For 9 point defects in crystals that contain scandium, the maximum shift of a host atom and outward shift of the neighbours given here were computed with MACE-MPA-0, using MACE.

```
crystal,crystal structure,defect,max. shift of a host atom (Å),mean outward shift of neighbours (Å)
Sc2GaN3,P3m1,"Ga vacancy (site 1 of 2), cell of 35 atoms",0.673,0.57
ScAlN2,Pmn2_1,"Sc-on-Al antisite, cell of 32 atoms",0.234,0.14
Y3Sc4InN8,Pm,"Y vacancy (site 3 of 3), cell of 31 atoms",0.169,0.11
Sc3InN4,Cmmm,"N vacancy (next to 1 In and 5 Sc), cell of 31 atoms",0.159,0.05
ScTiN2,R-3m,"N vacancy, cell of 27 atoms",0.122,0.09
ScAl2GaO6,R3,"Ga-on-Sc antisite, cell of 40 atoms",0.091,-0.06
Y2Sc2InN5,R3m,"Sc-on-Y antisite (site 2 of 2), cell of 30 atoms",0.074,-0.07
Y2Sc3N5,C2/m,"Y-on-Sc antisite (site 2 of 2), cell of 30 atoms",0.069,0.07
ScInN2,P-6m2,"In-on-Sc antisite, cell of 32 atoms",0.050,0.04
```

- As a rule, though with exceptions, a crystal whose maximum shift of a host atom is larger also has a larger outward shift of the neighbours.
- Among the crystals that break the pattern are the Ga-on-Sc antisite in ScAl2GaO6 and the Y-on-Sc antisite in Y2Sc3N5, where a larger maximum shift of a host atom for the Ga-on-Sc antisite in ScAl2GaO6 (0.091 Å against 0.069 Å) goes with a smaller outward shift of the neighbours (−0.06 Å against 0.07 Å).
- A similar exception holds for the Sc-on-Y antisite in Y2Sc2InN5 compared with the In-on-Sc antisite in ScInN2: with 0.074 Å against 0.050 Å, the Sc-on-Y antisite in Y2Sc2InN5 has the larger maximum shift of a host atom, but its outward shift of the neighbours is smaller, at −0.07 Å as opposed to 0.04 Å for the In-on-Sc antisite in ScInN2.
- No crystal here exceeds the Ga vacancy in Sc2GaN3 in maximum shift of a host atom, and none falls below the In-on-Sc antisite in ScInN2, whose value of 0.050 Å compares with 0.673 Å for the Ga vacancy in Sc2GaN3.